## Computed band gap and electron affinity for films that contain oxygen

For 8 films that contain oxygen, we calculated band gap and electron affinity with PBEsol+D3(BJ) in Quantum ESPRESSO. The results are in the table. The relaxed structures come from PBEsol.

| crystal | crystal structure | film | band gap (eV) | electron affinity (eV) |
|---|---|---|---|---|
| SiGeO4(001) | P2_1/c | 4.7 Å | 4.28 | 3.945 |
| K2SCl2O5(010) | – | 11 Å, S at the surface | 3.46 | 2.847 |
| K2SeCl2O5(010) | – | 11 Å, Se at the surface | 2.35 | 3.577 |
| GeO2(001) | P4_12_12 | 7.2 Å | 2.01 | 6.008 |
| In2O3(0001) | R-3c | 9.7 Å | 1.43 | 5.114 |
| ZnCdO2(11-20) | P3m1 | 10.1 Å | 0.65 | 5.114 |
| SnO2(001) | rutile | 8.0 Å | 0.60 | 5.864 |
| Cs2O(001) | Pnnm | 10.5 Å | 0.36 | 1.319 |

Sorted by band gap, the crystals show no clear pattern in electron affinity. The band gap is largest for SiGeO4(001), with 4.28 eV, and smallest for Cs2O(001), with 0.36 eV.